# Results for films with (001) faces: electron affinity, ionisation energy and band gap

The table lists the electron affinity, ionisation energy and band gap of 12 films with (001) faces, calculated with HSE06@PBE in GPAW. Before these calculations, all structures had been relaxed with PBEsol.

| crystal | crystal structure | film | electron affinity (eV) | ionisation energy (eV) | band gap (eV) |
|---|---|---|---|---|---|
| RbLiF2(001) | C2/c | 11.6 Å | 0.743 | 7.824 | 7.1 |
| RbF(001) | rock salt | 14.0 Å | 0.648 | 7.460 | 6.8 |
| K2MgH2F2(001) | I4/mmm | 19.9 Å | 0.694 | 5.147 | 4.5 |
| Rb2CaH4(001) | I4/mmm | 21.9 Å | 0.633 | 4.788 | 4.2 |
| ZnSnO3(001) | C2/m | 5.9 Å | 5.417 | 8.969 | 3.6 |
| SrS(001) | rock salt | 17.9 Å | 1.786 | 5.266 | 3.5 |
| KNa2SbS4(001) | I-42m | 11.7 Å | 3.537 | 6.861 | 3.3 |
| C(001) | Ia-3 | 8.9 Å, H-capped | 0.764 | 4.001 | 3.2 |
| CdS2(001) | Pa-3 | 9.4 Å | 3.473 | 5.505 | 2.0 |
| Na2CdSnS4(001) | I-42m | 16.4 Å | 5.373 | 6.886 | 1.5 |
| RuSe2(001) | Pa-3 | 8.9 Å | 4.140 | 5.508 | 1.4 |
| Ga2AsP(001) | C2/m | 6.7 Å | 4.183 | 5.340 | 1.2 |

RbLiF2(001) has the largest band gap, at 7.1 eV. Ga2AsP(001) has the smallest, at 1.2 eV. The band gap mostly runs against the electron affinity. A crystal whose electron affinity is larger usually has a smaller band gap. The tendency does not hold for ZnSnO3(001) and CdS2(001). With an electron affinity of 5.417 eV against 3.473 eV, ZnSnO3(001) still has a band gap of 3.6 eV, which is larger than the 2.0 eV of CdS2(001). RbLiF2(001) and Rb2CaH4(001) also go against the trend: RbLiF2(001) has the larger electron affinity (0.743 eV against 0.633 eV), yet its band gap is larger than that of Rb2CaH4(001) (7.1 eV against 4.2 eV). The mean band gap is 6.1 eV for the 3 crystals that contain fluorine and 2.7 eV for all others.